We calculated the Young's modulus and density of 11 crystals that contain mercury with MACE-MPA-0, using MACE, and collected the results in the table below.

| crystal | structure | Young's modulus (GPa) | density (g/cm³) |
|---|---|---|---|
| Cd2HgO3 | R-3m | 50 | 8.27 |
| CdHg2S3 | Imm2 | 41 | 6.28 |
| KHgTe | C2/m | 17 | 5.51 |
| GaHgS2Cl | P2/m | 32 | 4.93 |
| Mg3Hg3Se5S | P31m | 41 | 5.37 |
| Ba4ZnCu2HgO8 | I4/mmm | 64 | 6.01 |
| TaHg3 | Cu3Au type | 104 | 16.06 |
| CaHgGeSe3 | P-6 | 9 | 4.62 |
| ZnCdHg2S4 | P-42m | 48 | 5.88 |
| Mg2ZnHgO4 | I4mm | 122 | 6.63 |
| Be3HgTe2S2 | R3m | 67 | 5.23 |

The calculations placed TaHg3 at the top of the range in density, with 16.06 g/cm³, and CaHgGeSe3 at the bottom, with 4.62 g/cm³. Crystals with a higher density mostly showed a higher Young's modulus as well. Against this tendency, the density of CdHg2S3 (6.28 g/cm³) exceeded that of Be3HgTe2S2 (5.23 g/cm³), while the Young's modulus of CdHg2S3, at 41 GPa, was lower than that of Be3HgTe2S2, at 67 GPa.